**Calculated mean nearest-neighbour distance and surface energy across films with (11-20) faces**

The table lists 19 films with (11-20) faces. For each one it gives the mean nearest-neighbour distance and surface energy. All values were calculated with PET-OMAD-S in UPET 0.3.1.

| crystal | crystal structure | film | mean nearest-neighbour distance (Å) | surface energy (J/m²) |
|---|---|---|---|---|
| LiAlO2(11-20) | R-3m | 5.6 Å | 1.8467 | 2.10 |
| MgSnN2(11-20) | P3m1 | 3.4 Å | 1.9601 | 1.25 |
| ScVNO(11-20) | R3m | 9.0 Å | 2.0008 | 1.92 |
| W2CO(11-20) | P3m1 | 7.3 Å | 2.0262 | 0.94 |
| SnGeSiC(11-20) | P3m1 | 5.6 Å | 2.0444 | 1.07 |
| HfVWC3(11-20) | P3m1 | 9.4 Å | 2.0677 | 3.11 |
| AlGaInP3(11-20) | P3m1 | 8.0 Å | 2.3653 | 0.80 |
| Mg2SeS(11-20) | R3m | 10.1 Å | 2.4349 | 0.53 |
| Ga3SbAs2(11-20) | P3m1 | 4.1 Å | 2.4461 | 0.49 |
| GaInAs2(11-20) | R3m | 4.2 Å | 2.4837 | 0.47 |
| Ge3TeSeS(11-20) | P3m1 | 4.0 Å | 2.5341 | 0.24 |
| Ga2InBiAs2(11-20) | P3m1 | 6.4 Å | 2.5512 | 0.38 |
| GaInSbAs(11-20) | R3m | 8.8 Å | 2.5673 | 0.36 |
| AlInBiAs(11-20) | R3m | 15.6 Å | 2.5699 | 0.44 |
| CaSi2(11-20) | CdI2 type | 15.5 Å | 2.5866 | 0.75 |
| CsLiS(11-20) | P6_3/mmc | 6.4 Å | 2.6063 | 0.35 |
| SrPtAs(11-20) | P6_3/mmc | 8.4 Å | 2.6453 | 0.98 |
| GaInSb2(11-20) | R3m | 6.7 Å | 2.6870 | 0.45 |
| SrPbCl4(11-20) | R-3m | 5.0 Å | 2.7647 | 0.17 |

HfVWC3(11-20) has the highest surface energy in the table, at 3.11 J/m². SrPbCl4(11-20) has the lowest, at 0.17 J/m². The surface energy and the mean nearest-neighbour distance tend to move in opposite directions. Where the surface energy is higher, the mean nearest-neighbour distance is usually smaller. SrPtAs(11-20) and GaInAs2(11-20) go against the trend. The surface energy is 0.98 J/m² for SrPtAs(11-20) and 0.47 J/m² for GaInAs2(11-20). But the mean nearest-neighbour distance is 2.6453 Å for SrPtAs(11-20) and 2.4837 Å for GaInAs2(11-20), so it is larger for SrPtAs(11-20). 3 crystals in the table contain carbon. Their mean surface energy is 1.71 J/m². For the rest, it is 0.73 J/m².